## Crystals that contain strontium: band gap, mean nearest-neighbour distance and formation energy

The table lists the band gap, mean nearest-neighbour distance and formation energy of 18 crystals that contain strontium. All values were calculated with r2SCAN in VASP.

| crystal | band gap (eV) | mean nearest-neighbour distance (Å) | formation energy (eV/atom) |
|---|---|---|---|
| Ba7Sr (Fm-3m) | 0.0 | 4.525 | 0.031 |
| Rb5Sr2Bi3 (I4/mmm) | 0.2 | 3.700 | -0.694 |
| Sr4Bi2PN (Amm2) | 0.0 | 2.881 | -0.838 |
| SrAgSBr (P4/nmm) | 1.3 | 2.871 | -1.414 |
| Sr4Cl5F3 (P-43m) | 5.8 | 2.849 | -3.197 |
| SrGaAg2 (R-3m) | 0.0 | 2.828 | -0.269 |
| Sr4As2O (I4/mmm) | 1.5 | 2.743 | -1.866 |
| SrAg2S2 (P-3m1) | 1.2 | 2.724 | -1.062 |
| SrSi2 (P4_132) | 0.0 | 2.684 | -0.423 |
| Sr2CaO3 (P-3m1) | 3.8 | 2.511 | -3.067 |
| BaSrPb2O6 (Imm2) | 0.5 | 2.254 | -1.948 |
| Ba2SrHf4SnO12 (I4/mmm) | 3.9 | 2.230 | -3.467 |
| Sr2ZrHfO6 (P4mm) | 4.1 | 2.205 | -3.657 |
| Ba3SrTa2O9 (P-3m1) | 3.9 | 2.186 | -3.306 |
| Sr2TiMoO6 (Fm-3m) | 0.0 | 2.135 | -3.073 |
| SrCo3O4 (P4/mmm) | 0.0 | 2.043 | -1.514 |
| SrAl2PbO6 (I-42m) | 0.2 | 2.001 | -2.572 |
| Sr2H3NO6 (P-62m) | 3.2 | 1.341 | -1.708 |

Crystals with a larger band gap tend to have a lower formation energy. The trend is not strict. SrAgSBr and Sr2TiMoO6 run against this trend. SrAgSBr has the larger band gap (1.3 eV against 0.0 eV). Yet its formation energy is higher, at -1.414 eV/atom against -3.073 eV/atom.